**Results for point defects in crystals that contain nickel: substitution energy, change in volume per atom and distance to the site's neighbours**

For 13 point defects in crystals that contain nickel, the substitution energy, change in volume per atom and distance to the site's neighbours were calculated with PET-OMat-S, using UPET. The results are given in the table below.

```
crystal     crystal structure                      defect  substitution energy (eV)  change in volume (%)  mean distance to neighbours (Å)
Al4CoNi3               P4/mmm  Au-doped, cell of 32 atoms                       1.0                 2.579                             2.61
TiCoNiSi6                P3m1  Cu-doped, cell of 36 atoms                       1.8                 0.730                             2.38
NiCu6Pt                P4/mmm  Au-doped, cell of 32 atoms                       0.3                 0.526                             2.64
NiSi                     Pnma  As-doped, cell of 32 atoms                       0.7                 1.089                             2.48
CoNiSi4                  R-3m  Zn-doped, cell of 24 atoms                       0.7                 1.302                             2.57
Fe2Co3Ni3               P-4m2  Mn-doped, cell of 32 atoms                       0.1                 0.221                             2.51
NiCu2SnSe4                I-4  Bi-doped, cell of 32 atoms                       0.7                 0.865                             2.79
Ni8Si3Ge5                  Pm  Bi-doped, cell of 32 atoms                       1.6                 3.021                             2.61
Ni2SiGe                P2_1/m  Zn-doped, cell of 32 atoms                       0.7                 0.441                             2.48
Ni                        fcc  Mn-doped, cell of 27 atoms                      -0.4                 0.638                             2.49
Ti2Ni            antifluorite  Mn-doped, cell of 24 atoms                       0.0                -0.073                             2.48
CaNi2Si              P6_3/mmc  Zn-doped, cell of 32 atoms                       0.5                 1.152                             2.48
FeNi4                    I4/m  Co-doped, cell of 30 atoms                       0.1                 0.057                             2.49
```

Of all crystals listed, Cu-doped TiCoNiSi6 has the highest substitution energy (1.8 eV), while Mn-doped Ni has the lowest (-0.4 eV). The substitution energy broadly follows the change in volume per atom: where the change in volume per atom is larger, the substitution energy is mostly higher too. The tendency does not hold for every pair. For Zn-doped CoNiSi4, the change in volume per atom is larger than for Cu-doped TiCoNiSi6 (1.302 % and 0.730 %), but the substitution energy is lower (0.7 eV and 1.8 eV). Among the crystals listed, 6 contain silicon. Their mean substitution energy is 1.0 eV, compared with 0.3 eV for the rest.

Each defect is taken to be neutral, and its energy is referred to the pure elements as the source and sink of atoms.